### Crystals that contain tantalum: density, volume per atom and density of states near the Fermi level

The density, volume per atom and density of states near the Fermi level in this table were calculated for 11 crystals that contain tantalum with PBEsol. The calculations were run in GPAW.

```json
[
  {"crystal": "TaSiGe", "structure": "P4/mmm", "density (g/cm³)": 10.268, "volume per atom (Å³)": 15.183, "DOS within 0.2 eV of the Fermi level (states/eV per atom)": 0.27},
  {"crystal": "TiTaAl6", "structure": "C2/m", "density (g/cm³)": 5.191, "volume per atom (Å³)": 15.622, "DOS within 0.2 eV of the Fermi level (states/eV per atom)": 0.31},
  {"crystal": "TaC", "structure": "zinc blende", "density (g/cm³)": 11.639, "volume per atom (Å³)": 13.765, "DOS within 0.2 eV of the Fermi level (states/eV per atom)": 0.36},
  {"crystal": "TaAs", "structure": "P-62m", "density (g/cm³)": 10.820, "volume per atom (Å³)": 19.633, "DOS within 0.2 eV of the Fermi level (states/eV per atom)": 0.37},
  {"crystal": "Ba2TaOsO6", "structure": "P4/mmm", "density (g/cm³)": 9.338, "volume per atom (Å³)": 13.191, "DOS within 0.2 eV of the Fermi level (states/eV per atom)": 0.38},
  {"crystal": "TaMoB4", "structure": "Pmmm", "density (g/cm³)": 10.008, "volume per atom (Å³)": 8.853, "DOS within 0.2 eV of the Fermi level (states/eV per atom)": 0.39},
  {"crystal": "Ti2TaNbSi4", "structure": "Pmmm", "density (g/cm³)": 6.733, "volume per atom (Å³)": 14.858, "DOS within 0.2 eV of the Fermi level (states/eV per atom)": 0.46},
  {"crystal": "Ta4Ge2SnC3", "structure": "P3m1", "density (g/cm³)": 10.097, "volume per atom (Å³)": 16.838, "DOS within 0.2 eV of the Fermi level (states/eV per atom)": 0.50},
  {"crystal": "TaMo", "structure": "Cmmm", "density (g/cm³)": 14.052, "volume per atom (Å³)": 16.361, "DOS within 0.2 eV of the Fermi level (states/eV per atom)": 0.68},
  {"crystal": "Ti2TaNbRu4", "structure": "P4/mmm", "density (g/cm³)": 10.871, "volume per atom (Å³)": 14.776, "DOS within 0.2 eV of the Fermi level (states/eV per atom)": 0.72},
  {"crystal": "Sc2TaNbAg4", "structure": "Pmm2", "density (g/cm³)": 9.340, "volume per atom (Å³)": 17.672, "DOS within 0.2 eV of the Fermi level (states/eV per atom)": 1.14}
]
```

In this table, the density of states near the Fermi level and the volume per atom show no clear relation to each other. Among these crystals, TaAs has the largest volume per atom, at 19.633 Å³, and TaMoB4 the smallest, at 8.853 Å³.